# Calculated effective hole mass and mean nearest-neighbour distance of crystals that contain oxygen

The table lists the effective hole mass and mean nearest-neighbour distance of 13 crystals that contain oxygen, calculated with LAK in VASP.

```
crystal	structure	hole mass (mₑ)	mean nearest-neighbour distance (Å)
ScTaSn2O6	Fm-3m	0.5	2.1854
BaHf2SnO6	P4/mmm	0.6	2.2568
ZrTiPb2O6	Imm2	0.6	2.0465
Ba2BiSbO6	C2/m	0.8	2.1916
LaScO3	R-3c	0.9	2.1680
HfSnO3	R3m	1.0	2.0632
La2SO2	P-3m1	1.7	2.5697
Ge2O3	P2_1/c	1.7	1.9153
KScZr2O6	Amm2	1.9	2.1000
Ag2WSnO6	R-3	2.0	2.0548
BaCdC2O6	R-3m	2.1	1.5616
TeO2	P4_12_12	2.1	1.8906
Sr4MgCdSi4O14	P-4	2.9	1.8056
```

At the top of the range in mean nearest-neighbour distance stood La2SO2 with 2.5697 Å, and at the bottom BaCdC2O6 with 1.5616 Å. As a tendency, crystals with a larger mean nearest-neighbour distance showed a smaller effective hole mass. One exception was La2SO2: its mean nearest-neighbour distance was larger than that of ZrTiPb2O6 (2.5697 Å against 2.0465 Å), yet its effective hole mass was larger (1.7 mₑ against 0.6 mₑ).